For 10 crystals of space group P-4m2, we calculated the mean nearest-neighbour distance and density using LDA as implemented in GPAW 26.7.0, and the results are collected here. The mean atomic mass is set by the formula, not by the calculations.

| crystal | mean nearest-neighbour distance (Å) | mean atomic mass (u) | density (g/cm³) |
|---|---|---|---|
| Hg2TeS | 2.6095 | 140.21 | 8.094 |
| Mg2Ag2BiSb | 2.7894 | 99.18 | 7.301 |
| Mg2Cu2SnSb | 2.6278 | 69.36 | 6.183 |
| MgCd3O4 | 2.0854 | 53.19 | 6.151 |
| Ga2In4Sb3As3 | 2.5940 | 99.06 | 5.805 |
| Cd2TeS | 2.5808 | 96.12 | 5.714 |
| Zn2TeS | 2.3939 | 72.60 | 5.389 |
| Si2GeC | 2.0448 | 35.20 | 3.993 |
| MgScGaC2 | 2.2214 | 32.60 | 3.891 |
| Si3Sn | 2.4166 | 50.74 | 3.703 |

The mean atomic mass and the mean nearest-neighbour distance broadly rise together: where the mean atomic mass is higher, the mean nearest-neighbour distance is mostly larger. Ga2In4Sb3As3 and Mg2Cu2SnSb go against this trend: Ga2In4Sb3As3 has the higher mean atomic mass of the two (99.06 u against 69.36 u), yet its mean nearest-neighbour distance is smaller (2.5940 Å against 2.6278 Å). The mean nearest-neighbour distance grows steadily as one element is replaced by the next heavier one in its group (Zn2TeS 2.3939 Å, Cd2TeS 2.5808 Å, Hg2TeS 2.6095 Å). In this set, the mean nearest-neighbour distance spans 2.0448 Å (Si2GeC) to 2.7894 Å (Mg2Ag2BiSb).